The density of states near the Fermi level and Fermi velocity given here for 7 crystals that contain selenium are calculated values (AM05, SIESTA). Structural relaxation was carried out beforehand with PBEsol. Values of the mean atomic mass were obtained from the formula, not from the calculations.

| crystal | DOS within 0.2 eV of the Fermi level (states/eV per atom) | mean atomic mass (u) | mean Fermi velocity (×10⁵ m/s) |
|---|---|---|---|
| CoSe (NiAs type) | 0.95 | 69 | 3.2 |
| Zn2TeSe (P-6m2) | 0.20 | 84 | 5.4 |
| CuPtSeO (R3m) | 0.62 | 88 | 4.0 |
| NiSe (NiAs type) | 0.65 | 69 | 4.0 |
| Fe2TeSe (P-6m2) | 1.24 | 80 | 2.0 |
| Ni2TeSe (P-6m2) | 0.65 | 81 | 4.2 |
| MnSe (NiAs type) | 0.73 | 67 | 3.5 |

For most pairs of crystals in the table, the one with the higher Fermi velocity has the lower density of states near the Fermi level. Although the Fermi velocity of Ni2TeSe (4.2 ×10⁵ m/s) is higher than that of CuPtSeO (4.0 ×10⁵ m/s), the density of states near the Fermi level of Ni2TeSe (0.65 states/eV per atom) is higher than that of CuPtSeO (0.62 states/eV per atom). Among the listed crystals, the density of states near the Fermi level is highest for Fe2TeSe (1.24 states/eV per atom) and lowest for Zn2TeSe (0.20 states/eV per atom).